Calculated minimum direct gaps of crystals with the rock-salt structure

Below are the minimum direct gaps of 15 crystals with the rock-salt structure. These were computed, not measured. We used PW91 as run in FLEUR. We did not relax the structures here. That had been done earlier with PBEsol. The mean atomic mass came from the formula alone, not from the calculations.

| crystal | mean atomic mass (u) | minimum direct gap (eV) |
|---|---|---|
| LiCl | 21.20 | 6.5 |
| KF | 29.05 | 6.4 |
| CsF | 75.95 | 5.8 |
| CsCl | 84.18 | 5.1 |
| RbCl | 60.46 | 5.1 |
| CsBr | 106.41 | 4.5 |
| RbBr | 82.69 | 4.4 |
| CsI | 129.91 | 4.1 |
| KH | 20.05 | 3.5 |
| SrO | 51.81 | 3.4 |
| AgCl | 71.66 | 3.2 |
| SrS | 59.84 | 2.9 |
| CaTe | 83.84 | 2.6 |
| SrTe | 107.61 | 2.4 |
| ZnO | 40.69 | 2.3 |

In these crystals, the minimum direct gap did not follow the mean atomic mass in any clear way. Of all the crystals, LiCl reached the largest minimum direct gap: 6.5 eV. ZnO had the smallest minimum direct gap: 2.3 eV.